## Comparing crystals of space group Pm by mean nearest-neighbour distance and bulk modulus

The following table holds results for 12 crystals of space group Pm, namely their mean nearest-neighbour distance and bulk modulus. These were computed with PET-OMat-S in UPET.

| crystal | mean nearest-neighbour distance (Å) | bulk modulus (GPa) |
|---|---|---|
| TiNiSiGe | 2.4243 | 126.2 |
| MnAl5Co2PtIr | 2.5103 | 173.6 |
| Al8FeRuOs2 | 2.5668 | 159.9 |
| CoNi7Si3Ge | 2.3248 | 189.5 |
| Ti2V2Si3Ge | 2.4763 | 149.0 |
| CoPd4PtGe3 | 2.5229 | 148.0 |
| AlGaB2N4 | 1.6538 | 233.9 |
| Nb3CoNi4Si4 | 2.3763 | 195.5 |
| NiCu2Ag3Sn2 | 2.7258 | 86.8 |
| Co2Cu3IrWMo | 2.5112 | 208.1 |
| In5Cu3 | 2.6864 | 48.4 |
| GaIn5Sb6 | 2.8135 | 39.7 |

As a general tendency, the bulk modulus and the mean nearest-neighbour distance move in opposite directions: crystals whose bulk modulus is higher usually have a smaller mean nearest-neighbour distance. This does not hold for Al8FeRuOs2 and TiNiSiGe. Although Al8FeRuOs2 has the higher bulk modulus of the two (159.9 GPa against 126.2 GPa), its mean nearest-neighbour distance is larger, at 2.5668 Å against 2.4243 Å. A further exception concerns Co2Cu3IrWMo and CoNi7Si3Ge. Co2Cu3IrWMo has the higher bulk modulus of the two (208.1 GPa against 189.5 GPa), yet its mean nearest-neighbour distance of 2.5112 Å is larger than the 2.3248 Å of CoNi7Si3Ge.